Tabulated mean nearest-neighbour distance, effective hole mass and density for crystals that contain phosphorus

The following table gives the calculated mean nearest-neighbour distance, effective hole mass and density of 8 crystals that contain phosphorus. The calculations were carried out with PBEsol in the unnamed code. Whether each of these crystals can actually be made is not established by such calculations. Some are known only as computed structures.

```
crystal          structure  mean nearest-neighbour distance (Å)  hole mass (mₑ)  density (g/cm³)
Mg3AsP               P-42m                                2.611             0.6              2.7
BP             zinc blende                                1.957             0.3              3.0
Mg2GeSnP4              I-4                                2.406             0.3              3.2
GaB5P6                P31m                                1.994             0.3              3.4
Al3GaIn2P6           P-4m2                                2.400             0.3              3.6
Al2InAsP2             Imm2                                2.422             0.2              3.7
Al4Ga2Sb3AsP2           Pm                                2.474             0.2              4.2
GaInP2              Pmn2_1                                2.396             0.2              4.5
```

Crystals with a larger effective hole mass tend to have a lower density.